# Table of change in volume per atom, distance to the site's neighbours and maximum gap near the Fermi level for point defects in crystals that contain oxygen

I calculated the change in volume per atom, distance to the site's neighbours and maximum gap near the Fermi level of 12 point defects in crystals that contain oxygen with PBEsol, using GPAW, and collected the results in the table below.

```
crystal     crystal structure                      defect  change in volume (%)  mean distance to neighbours (Å)  max. gap near the Fermi level (eV)
ZnO               zinc blende                      25% Cl                 18.98                           2.4632                                0.35
Si3GeO8                  Cmmm   P-doped, cell of 24 atoms                  8.39                           2.1312                                0.69
Al3NO3                   R-3m  Ge-doped, cell of 28 atoms                  7.54                           2.2655                                0.60
LaLuO3                   Pnma                    8.33% Cl                  6.81                           2.7426                                3.74
Zr3HfO8                  Pmm2   Y-doped, cell of 24 atoms                  2.14                           2.2383                                4.08
ZrHfTiGeO8                 Pm                     12.5% N                  1.58                           2.0680                                0.80
HfO2                   Pca2_1                     12.5% N                  1.29                           2.1564                                2.62
WO3                    P4/nmm                      25% Ti                  0.02                           1.9129                                1.27
Mg2ZnO3                  P3m1                    8.33% Al                 -0.07                           1.8189                                1.56
GeO2                 P4_2/mnm  Al-doped, cell of 24 atoms                 -0.23                           1.9011                                1.87
SrTiO3       cubic perovskite  Ni-doped, cell of 40 atoms                 -1.55                           1.8958                                0.47
AlInO3                    R3m                      25% Ge                 -1.73                           1.9963                                1.95
```

Of all the crystals here, LaLuO3 with 8.33% Cl has the largest distance to the site's neighbours (2.7426 Å) and Mg2ZnO3 with 8.33% Al the smallest distance to the site's neighbours (1.8189 Å). I see a tendency for crystals with a larger change in volume per atom to have a larger distance to the site's neighbours too, with some exceptions. Compare Mg2ZnO3 with 8.33% Al with AlInO3 with 25% Ge. With -0.07 % against -1.73 %, Mg2ZnO3 with 8.33% Al has a larger change in volume per atom, yet its distance to the site's neighbours of 1.8189 Å is smaller than the 1.9963 Å of AlInO3 with 25% Ge.